## How point defects in crystals that contain oxygen compare in maximum atomic spin moment and gap between filled and empty levels

Using the unnamed code and r2SCAN, we calculated the maximum atomic spin moment and gap between filled and empty levels for 6 point defects in crystals that contain oxygen, and the table shows the results. The crystal structures were relaxed beforehand with r2SCAN+rVV10, a different method from the one used for these values.

```
crystal  crystal structure                                     defect  max. spin moment of an atom (μB)  gap between filled and empty levels (eV)
CuSiO3                Pmma                 Bi-doped, cell of 30 atoms                             0.718                                     0.231
MgO              rock salt               Mg vacancy, cell of 53 atoms                             0.200                                     0.000
HgO                 P3_221                                   16.7% Co                             2.550                                     0.107
MoO3                P2_1/m                 In-doped, cell of 32 atoms                             1.519                                     0.994
NiIClO8                 R3                  N-doped, cell of 33 atoms                             1.664                                     1.205
CrO3                  Ama2  O vacancy (site 3 of 3), cell of 31 atoms                             0.673                                     0.101
```

N-doped NiIClO8 has the largest gap between filled and empty levels in the table, at 1.205 eV, and the Mg vacancy in MgO the smallest, at 0.000 eV. Crystals with a larger gap between filled and empty levels tend to have a larger maximum atomic spin moment as well, though not in every case. Compare In-doped MoO3 with HgO with 16.7% Co. In-doped MoO3 has a larger gap between filled and empty levels, 0.994 eV against 0.107 eV, and still its maximum atomic spin moment, at 1.519 μB, is smaller than that of HgO with 16.7% Co, at 2.550 μB.